**Maximum gap near the Fermi level and substitution energy in antimony-doped crystals, computed values**

Each row is one of 14 antimony-doped crystals. The columns give the maximum gap near the Fermi level and substitution energy. These are calculated values (PBEsol, the unnamed code).

```json
[
  {"crystal": "NbBr2O", "crystal structure": "–", "defect": "Sb-doped, sheet, cell of 32 atoms", "max. gap near the Fermi level (eV)": 0.488, "substitution energy (eV)": 3.9},
  {"crystal": "SiGe", "crystal structure": "P-6m2", "defect": "Sb-doped, +0.8% biaxial strain in the (0001) plane, cell of 36 atoms", "max. gap near the Fermi level (eV)": 0.259, "substitution energy (eV)": 0.8},
  {"crystal": "Mg2SiO4", "crystal structure": "P-3m1", "defect": "Sb-doped, cell of 42 atoms", "max. gap near the Fermi level (eV)": 2.277, "substitution energy (eV)": 6.6},
  {"crystal": "Mg2Si2AsP3", "crystal structure": "C2", "defect": "Sb-doped, cell of 32 atoms", "max. gap near the Fermi level (eV)": 0.998, "substitution energy (eV)": 1.1},
  {"crystal": "CdPb3Te4", "crystal structure": "R-3m", "defect": "Sb-doped, cell of 32 atoms", "max. gap near the Fermi level (eV)": 0.329, "substitution energy (eV)": 0.8},
  {"crystal": "Al5In3P8", "crystal structure": "Cm", "defect": "Sb-doped, cell of 32 atoms", "max. gap near the Fermi level (eV)": 1.161, "substitution energy (eV)": 1.1},
  {"crystal": "MgCN2", "crystal structure": "R-3m", "defect": "Sb-doped, cell of 64 atoms", "max. gap near the Fermi level (eV)": 2.437, "substitution energy (eV)": 6.0},
  {"crystal": "ZrTiSe4", "crystal structure": "–", "defect": "Sb-doped, sheet, cell of 36 atoms", "max. gap near the Fermi level (eV)": 0.262, "substitution energy (eV)": 2.1},
  {"crystal": "Si3Ge4Sn", "crystal structure": "I2_12_12_1", "defect": "Sb-doped, cell of 32 atoms", "max. gap near the Fermi level (eV)": 0.214, "substitution energy (eV)": 0.8},
  {"crystal": "Ge2SnO6", "crystal structure": "C2/c", "defect": "Sb-doped, cell of 36 atoms", "max. gap near the Fermi level (eV)": 1.658, "substitution energy (eV)": 1.7},
  {"crystal": "HgTe", "crystal structure": "P3_221", "defect": "Sb-doped, +2.25% biaxial strain in the (0001) plane, cell of 24 atoms", "max. gap near the Fermi level (eV)": 0.269, "substitution energy (eV)": 0.6},
  {"crystal": "Si5Ge7", "crystal structure": "C2", "defect": "Sb-doped, cell of 36 atoms", "max. gap near the Fermi level (eV)": 0.440, "substitution energy (eV)": 0.9},
  {"crystal": "Nb2W2MoS10", "crystal structure": "–", "defect": "Sb-doped, sheet, cell of 30 atoms", "max. gap near the Fermi level (eV)": 1.387, "substitution energy (eV)": 2.4},
  {"crystal": "HfSiC2", "crystal structure": "P6_3mc", "defect": "Sb-doped, +0.8% biaxial strain in the (0001) plane, cell of 32 atoms", "max. gap near the Fermi level (eV)": 0.790, "substitution energy (eV)": 2.4}
]
```

Compare the maximum gap near the Fermi level and substitution energy columns. Mostly, where the maximum gap near the Fermi level is larger, the substitution energy is higher too. The trend is not strict. For Sb-doped Ge2SnO6 the maximum gap near the Fermi level is 1.658 eV, for Sb-doped NbBr2O it is 0.488 eV. So Sb-doped Ge2SnO6 has the larger maximum gap near the Fermi level. But the substitution energy of Sb-doped Ge2SnO6 (1.7 eV) is lower than that of Sb-doped NbBr2O (3.9 eV). Compare Sb-doped Si5Ge7 with Sb-doped ZrTiSe4 as well. The maximum gap near the Fermi level is 0.440 eV for Sb-doped Si5Ge7 and 0.262 eV for Sb-doped ZrTiSe4. So Sb-doped Si5Ge7 has the larger maximum gap near the Fermi level. But the substitution energy of Sb-doped Si5Ge7 (0.9 eV) is lower than that of Sb-doped ZrTiSe4 (2.1 eV). This is a further exception. The mean substitution energy is 4.6 eV for the 3 crystals that contain magnesium. It is 1.6 eV for the remaining crystals. Sb-doped HgTe has the lowest substitution energy of all entries. Sb-doped Mg2SiO4 has the highest substitution energy. The defects are neutral. Their energies are for atoms exchanged with the pure elements.